Computed elastic constant C12 and shear modulus in crystals that contain sodium

The table below lists the elastic constant C12 and shear modulus of 14 crystals that contain sodium, which I calculated with PET-OMat-S in UPET 0.3.1. I have included the mean atomic mass, but it was not calculated in the same sense as the other columns. It comes from the formula alone.

```
crystal                mean atomic mass (u)  C12 (GPa)  shear modulus (GPa)
NaEuInHg (P4/nmm)                     122.6          9                 12.2
NaNbO3 (R-3)                           32.8         88                 36.6
Na4PdPt (R-3m)                         65.6         16                  7.5
NaRu3Si2 (P6/mmm)                      63.7        115                 54.3
NaLiCl2 (P4/mmm)                       25.2         17                 16.7
Na3BiO4 (I-42m)                        42.7         34                 15.9
NaLiHfWO6 (R3)                         48.8         39                 78.0
KNaGe7 (P3m1)                          63.4         31                 12.3
KNa2P (Heusler)                        29.0         15                 11.6
Na8SeS3 (Pm-3m)                        29.9         13                 14.2
NaLaBiI (P4/mmm)                      124.4         31                 16.0
NaLiSe (half-Heusler)                  36.3         16                 10.0
NaBiPI (R3m)                           97.5         19                 15.8
Na2AgN (P4/mmm)                        42.0          4                 15.2
```

Broadly, I see elastic constant C12 and shear modulus rising and falling together here, in the sense that a higher elastic constant C12 tends to come with a higher shear modulus. Compare Na4PdPt and Na2AgN. The elastic constant C12 is 16 GPa for Na4PdPt and 4 GPa for Na2AgN, the shear modulus 7.5 GPa and 15.2 GPa. Here the crystal with the higher elastic constant C12 has the lower shear modulus, contrary to the trend.

Another exception I want to point out is KNaGe7 against NaLiCl2: KNaGe7 has the higher elastic constant C12 (31 GPa versus 17 GPa), but its shear modulus of 12.3 GPa is lower than the 16.7 GPa of NaLiCl2. Splitting the table into the 3 crystals that contain oxygen and the rest, I find mean values of elastic constant C12 of 54 GPa and 26 GPa. The elastic constant C12 ranges from 4 GPa for Na2AgN up to 115 GPa for NaRu3Si2.